# Calculated substitution energy and distance to the site's neighbours for tin-doped crystals

Listed below are 7 tin-doped crystals with their substitution energy and distance to the site's neighbours, as calculated with PBEsol in VASP 6.6.1.

| crystal | crystal structure | defect | substitution energy (eV) | mean distance to neighbours (Å) |
|---|---|---|---|---|
| C | Ia-3 | Sn-doped, cell of 32 atoms | 10.15 | 1.961 |
| GaAlN2 | P3m1 | Sn-doped, cell of 32 atoms | 3.38 | 2.107 |
| Si7Ge | Pm | Sn-doped, cell of 32 atoms | 0.49 | 2.539 |
| GaAlP2 | R3m | Sn-doped, +4.5% biaxial strain in the (0001) plane, cell of 28 atoms | 2.33 | 2.625 |
| In3SbP2 | P3m1 | Sn-doped, cell of 24 atoms | 0.44 | 2.748 |
| GaIn2Sb3 | P3m1 | Sn-doped, cell of 24 atoms | 0.57 | 2.850 |
| MgSc6CdC2 | Fm-3m | Sn-doped, cell of 40 atoms | -3.11 | 3.177 |

The distance to the site's neighbours ranged from 1.961 Å for Sn-doped C to 3.177 Å for Sn-doped MgSc6CdC2. A higher substitution energy mostly went together with a smaller distance to the site's neighbours. The tendency did not hold for Sn-doped GaAlP2 and Sn-doped Si7Ge. With a higher substitution energy (2.33 eV against 0.49 eV), Sn-doped GaAlP2 nevertheless had the larger distance to the site's neighbours of the two (2.625 Å against 2.539 Å).

Each defect was neutral, and its energy was referred to atoms exchanged with the pure elements.